Computed values of maximum zone-centre phonon frequency without LO shift and longitudinal speed of sound in crystals of space group Immm

The workflow computed maximum zone-centre phonon frequency without LO shift and longitudinal speed of sound for 8 crystals of space group Immm. It used PET-OMat-S as the method and UPET as the program. The results are collected in the following table.

| crystal | max. phonon at Γ, no LO shift (cm⁻¹) | longitudinal speed of sound (km/s) |
|---|---|---|
| Ti3CN2 | 650 | 9.750 |
| Zr3CN2 | 565 | 7.867 |
| Zr4CrN5 | 555 | 7.568 |
| VW2Si6 | 443 | 7.043 |
| Co2Ni3Si10 | 393 | 6.600 |
| Hf3CN2 | 603 | 5.870 |
| MnNi5PtRu | 257 | 5.205 |
| Pb5SeS4 | 216 | 3.328 |

Of all crystals in the table, Ti3CN2 has the highest maximum zone-centre phonon frequency without LO shift, with 650 cm⁻¹. Pb5SeS4 has the lowest, with 216 cm⁻¹. As a rule, the maximum zone-centre phonon frequency without LO shift is higher in crystals whose longitudinal speed of sound is higher. Compare Zr4CrN5 with Hf3CN2. The longitudinal speed of sound is 7.568 km/s for Zr4CrN5 and 5.870 km/s for Hf3CN2, so it is higher for Zr4CrN5. The maximum zone-centre phonon frequency without LO shift is 555 cm⁻¹ for Zr4CrN5 and 603 cm⁻¹ for Hf3CN2, which is lower for Zr4CrN5. Consider the 4 crystals that contain nitrogen. Their maximum zone-centre phonon frequency without LO shift averages 593 cm⁻¹. The remaining crystals average 327 cm⁻¹.